**Young's modulus and maximum zone-centre phonon frequency without LO shift of crystals that contain chromium**

Below are the Young's modulus and maximum zone-centre phonon frequency without LO shift of 21 crystals that contain chromium. Each value was computed with SevenNet-l3i5 in SevenNet.

| crystal | Young's modulus (GPa) | max. phonon at Γ, no LO shift (cm⁻¹) |
|---|---|---|
| Ti2NbCr2N5 (R3m) | 201.0 | 651.4 |
| Ta4CrC5 (R-3m) | 366.2 | 631.5 |
| Zr2HfCrN4 (R3m) | 197.7 | 489.5 |
| Cr2GeO4 (spinel) | 42.6 | 594.1 |
| ZrCr3N4 (R-3m) | 201.9 | 629.3 |
| CrMoC (P3m1) | 205.6 | 631.5 |
| Cr3Si (Fm-3m) | 152.7 | 343.5 |
| TiCrN2 (Pmm2) | 369.8 | 668.9 |
| Ba2TiCrO6 (P4/mmm) | 206.4 | 473.5 |
| Cr3NiBi4 (P-3m1) | 51.3 | 181.7 |
| NbCrN2 (R-3m) | 133.3 | 597.7 |
| Cr2FeRuN (P4/mmm) | 96.3 | 659.6 |
| CrMoN2 (P-3m1) | 308.1 | 640.7 |
| CrWSi4 (C2/m) | 218.8 | 452.1 |
| ZnCrSi (C2) | 110.5 | 357.2 |
| TiTa2Cr2C5 (I4/mmm) | 374.7 | 715.2 |
| CrW3B8 (P3m1) | 329.5 | 783.9 |
| CrCoB2 (Pmn2_1) | 260.8 | 754.4 |
| Cr2WMoN4 (P3m1) | 259.0 | 728.5 |
| CrMoC2 (R-3m) | 258.1 | 648.4 |
| CrFeCo6Si8 (R3) | 199.2 | 436.5 |

The Young's modulus ranges from 42.6 GPa for Cr2GeO4 to 374.7 GPa for TiTa2Cr2C5. Sorted by Young's modulus, the crystals fall roughly into the same order by maximum zone-centre phonon frequency without LO shift. A higher Young's modulus usually comes with a higher maximum zone-centre phonon frequency without LO shift.

CrWSi4 and Cr2FeRuN run against this tendency. Although the Young's modulus of CrWSi4 is higher, 218.8 GPa as against 96.3 GPa, its maximum zone-centre phonon frequency without LO shift (452.1 cm⁻¹) is lower than that of Cr2FeRuN (659.6 cm⁻¹). Of the crystals in the table, 4 contain carbon. Their mean Young's modulus is 301.1 GPa, against 196.4 GPa for the remaining crystals.